**Calculated ionisation energy, mean nearest-neighbour distance, electron affinity and band gap of films with (110) faces**

For 17 films with (110) faces, the ionisation energy, mean nearest-neighbour distance, electron affinity and band gap given below were calculated at the r2SCAN level using the unnamed code.

```
crystal         crystal structure                     film  ionisation energy (eV)  mean nearest-neighbour distance (Å)  electron affinity (eV)  band gap (eV)
TlPbI3(110)                  Cmcm                   17.5 Å                   6.202                               3.1909                     3.5           2.71
ThPdSn(110)          half-Heusler                   14.2 Å                   3.517                               2.8488                     3.4           0.16
K3Ag2Cl5(110)                   –  11 Å, Ag at the surface                   7.279                               2.8462                     4.4           2.83
Ba4P2O(110)                  Cmce                    6.5 Å                   2.523                               2.7607                     1.5           1.06
HgZnTe2(110)                I-42d                   13.4 Å                   5.250                               2.6647                     4.0           1.21
GaSb(110)             zinc blende                   17.1 Å                   4.673                               2.6450                     4.0           0.69
Cd2SeS(110)                 I-42d                    6.3 Å                   5.985                               2.5155                     4.0           2.01
MgSiP2(110)                 I-42d                    8.1 Å                   5.543                               2.2784                     4.2           1.31
SrZn2CdO4(110)                  –   9 Å, Sr at the surface                   2.528                               2.1475                     2.2           0.38
MgO(110)                        –  10 Å, Mg at the surface                   4.837                               2.0456                     2.1           2.69
SnO2(110)                    Pbcn                    7.3 Å                   7.596                               1.9985                     5.6           2.01
NbBiO4(110)                Cmc2_1                   11.3 Å                   6.710                               1.9755                     3.7           3.05
YTaO4(110)                   C2/c                    9.5 Å                   5.494                               1.9531                     1.1           4.43
TiO2(110)                    C2/m                    3.6 Å                   7.849                               1.8099                     4.2           3.65
SiO2(110)                  rutile                    9.0 Å                   8.072                               1.7278                     3.6           4.45
HfSiO4(110)              I4_1/amd                   11.7 Å                   8.232                               1.7099                     3.1           5.17
SiGeO4(110)                C222_1                   10.0 Å                   8.423                               1.6495                     3.9           4.55
```

Of all entries, the band gap is largest for HfSiO4(110), at 5.17 eV, and smallest for ThPdSn(110), at 0.16 eV. Band gap and ionisation energy broadly go together in this set, with a larger band gap usually matched by a higher ionisation energy. YTaO4(110) and SnO2(110) run against this tendency. The band gap of YTaO4(110) is larger (4.43 eV against 2.01 eV), yet its ionisation energy is lower (5.494 eV against 7.596 eV). A further exception concerns MgO(110) and MgSiP2(110). MgO(110) has the larger band gap (2.69 eV against 1.31 eV), yet its ionisation energy (4.837 eV) is lower than that of MgSiP2(110) (5.543 eV).